We report the elastic constant C44 and lattice parameter c of 10 crystals with the hcp structure. All values were obtained from PET-OMAD-S calculations performed with UPET 0.3.1.

| crystal | C44 (GPa) | c (Å) |
|---|---|---|
| Os | 212 | 4.306 |
| Ru | 174 | 4.244 |
| Tc | 114 | 4.361 |
| Rh | 104 | 4.338 |
| Hf | 41 | 4.987 |
| Zr | 25 | 5.111 |
| Y | 21 | 5.582 |
| Mg | 18 | 5.152 |
| Al | 9 | 4.713 |
| Sr | 6 | 6.854 |

A larger lattice parameter c is, for the most part, accompanied by a lower elastic constant C44. A counterexample is given by Zr and Al. With a lattice parameter c of 5.111 Å, Zr exceeds Al (4.713 Å) in this respect, but its elastic constant C44, 25 GPa, is higher than the 9 GPa found for Al. The highest elastic constant C44 in the table, 212 GPa, belongs to Os, and the lowest, 6 GPa, to Sr.